Mean nearest-neighbour distance and formation energy results for crystals that contain cadmium

The following mean nearest-neighbour distance and formation energy values were obtained from UPET 0.3.1 calculations with PET-OMAD-S. The set comprised 15 crystals that contain cadmium. No calculation was needed for the mean atomic mass, which followed from the formula.

```
crystal	structure	mean nearest-neighbour distance (Å)	mean atomic mass (u)	formation energy (eV/atom)
Zn2Cd2HgSeS4	Cm	2.4145	76.34	-0.587
CdSbS2Br	C2/m	2.5888	75.64	-0.575
Cd2Ag4GeSnS8	Pm	2.3910	69.01	-0.350
CdCu2SnTe4	Aem2	2.6039	108.58	-0.109
Mg5CdTe6	P31m	2.7871	83.29	-0.751
Cd2HgTe3	Cmc2_1	2.8124	134.70	-0.294
Cd8CuPt3	Pm-3m	2.7000	129.01	-0.103
Zn2Cd6Se5S3	R3m	2.7036	81.02	-0.474
CdCu2GeTe4	I-4	2.5884	102.82	-0.109
Mg2Cd2SeS3	Cmmm	2.6665	56.07	-0.954
KCdBi	P4/nmm	3.2092	120.16	-0.329
Zn2Cd3Se3S2	Cm	2.4230	76.90	-0.640
Cd10Te8SeS	Pm	2.7331	112.80	-0.404
Cd3Ge3B2C2	P-6m2	2.1862	60.08	0.886
Be2CdGe2	P4/nmm	2.4522	55.14	0.250
```

The mean nearest-neighbour distance ranged from 2.1862 Å for Cd3Ge3B2C2 to 3.2092 Å for KCdBi. Crystals with a larger mean nearest-neighbour distance generally had a higher mean atomic mass as well. Mg2Cd2SeS3 and Zn2Cd3Se3S2 went against this trend. Mg2Cd2SeS3 had the larger mean nearest-neighbour distance of the two (2.6665 Å against 2.4230 Å), yet its mean atomic mass was lower: 56.07 u against 76.90 u. Similar mean nearest-neighbour distance did not mean similar mean atomic mass here: Mg5CdTe6 and Cd2HgTe3 had 2.7871 Å and 2.8124 Å, but 83.29 u and 134.70 u.